## Crystals of three elements: mean nearest-neighbour distance and density

So far, 10 crystals of three elements have been calculated with optB88-vdW in CP2K 2026.2, and their mean nearest-neighbour distance and density are listed in the table.

| crystal | structure | mean nearest-neighbour distance (Å) | density (g/cm³) |
|---|---|---|---|
| AlBN2 | R3m | 1.65 | 3.281 |
| LaAlO3 | cubic perovskite | 2.06 | 6.418 |
| ZrV2N3 | P-3m1 | 2.13 | 6.555 |
| CaAsP2 | C2/m | 2.45 | 3.403 |
| KNbCl6 | F-43m | 2.51 | 2.459 |
| Li2GaRh | F-43m | 2.60 | 5.709 |
| GaInSe3 | P6_3/mmc | 2.64 | 5.340 |
| WTeSe | P3m1 | 2.64 | 8.904 |
| SrCd2As2 | P-3m1 | 2.86 | 5.756 |
| SrMg2Sb2 | P-3m1 | 3.00 | 4.059 |

As far as this table goes, knowing the mean nearest-neighbour distance says little about the density. The mean nearest-neighbour distance of Li2GaRh (2.60 Å) is close to that of WTeSe (2.64 Å), but the density is not: 5.709 g/cm³ compared with 8.904 g/cm³.